Computed band gap and mean nearest-neighbour distance of films with (11-20) faces

Listed are 15 films with (11-20) faces with their band gap and mean nearest-neighbour distance, all calculated with PBEsol as implemented in VASP.

| crystal | crystal structure | film | band gap (eV) | mean nearest-neighbour distance (Å) |
|---|---|---|---|---|
| LuMg(11-20) | WC type | 4.9 Å | 0.00 | 3.2023 |
| NaBiS2(11-20) | R-3m | 6.0 Å | 0.50 | 2.7582 |
| SnPbSeS(11-20) | P3m1 | 4.1 Å | 1.36 | 2.6793 |
| In2SbP(11-20) | R3m | 8.7 Å | 0.91 | 2.6050 |
| Al4CuRu(11-20) | R-3m | 4.1 Å | 0.00 | 2.4365 |
| MoP(11-20) | WC type | 4.8 Å | 0.00 | 2.3963 |
| ZrHfN2(11-20) | P-6m2 | 7.9 Å | 0.00 | 2.1547 |
| TaWN2(11-20) | P-6m2 | 7.2 Å | 0.00 | 2.1095 |
| TiTaCN(11-20) | R3m | 7.7 Å | 0.00 | 2.0688 |
| ZrVWC2(11-20) | R3m | 7.7 Å | 0.00 | 2.0458 |
| Si2GeC(11-20) | P3m1 | 5.1 Å | 0.00 | 1.9894 |
| MgO(11-20) | wurtzite | 9.9 Å | 3.12 | 1.9391 |
| TaNbAg2O6(11-20) | R-3 | 5.5 Å | 2.27 | 1.9253 |
| Ru2N(11-20) | R-3m | 5.4 Å | 0.00 | 1.8676 |
| MgBeO2(11-20) | P3m1 | 4.5 Å | 3.32 | 1.6607 |

Among these crystals, the largest mean nearest-neighbour distance belongs to LuMg(11-20) and the smallest mean nearest-neighbour distance to MgBeO2(11-20). Sorting by band gap does not bring the mean nearest-neighbour distances into any clear order.